Calculated density of states near the Fermi level and defect formation energy of hydrogen interstitials in crystals that contain nitrogen

VASP calculations with PBEsol give the density of states near the Fermi level and defect formation energy listed here for 8 hydrogen interstitials in crystals that contain nitrogen.

| crystal | crystal structure | defect | DOS within 0.4 eV of the Fermi level (states/eV per atom) | defect formation energy (eV) |
|---|---|---|---|---|
| TiVCN | R3m | H interstitial, cell of 29 atoms | 0.42 | 1.50 |
| MoN | P6_3/mmc | H interstitial, cell of 33 atoms | 0.39 | 1.70 |
| HfTiN2 | P2/m | H interstitial, cell of 25 atoms | 0.36 | 1.80 |
| Ti2CN | R-3m | H interstitial, cell of 29 atoms | 0.31 | 1.44 |
| Zr2Hf3N5 | R-3m | H interstitial, cell of 31 atoms | 0.30 | 1.24 |
| TaNb3N4 | P-6m2 | H interstitial, cell of 25 atoms | 0.10 | 0.77 |
| YSc2N3 | P-3m1 | H interstitial, cell of 25 atoms | 0.08 | 0.49 |
| ZnSnN2 | P-6m2 | H interstitial, cell of 33 atoms | 0.05 | -0.50 |

The defect formation energy and the density of states near the Fermi level tend to rise together: a higher defect formation energy mostly comes with a higher density of states near the Fermi level. Compare the H interstitial in HfTiN2 and the H interstitial in TiVCN: the defect formation energy is higher for the H interstitial in HfTiN2 (1.80 eV, against 1.50 eV), but the density of states near the Fermi level is lower (0.36 states/eV per atom, against 0.42 states/eV per atom). Of all crystals here, the H interstitial in TiVCN has the highest density of states near the Fermi level and the H interstitial in ZnSnN2 the lowest. Energies are given for neutral defects, taking the pure elements as the source and sink of atoms.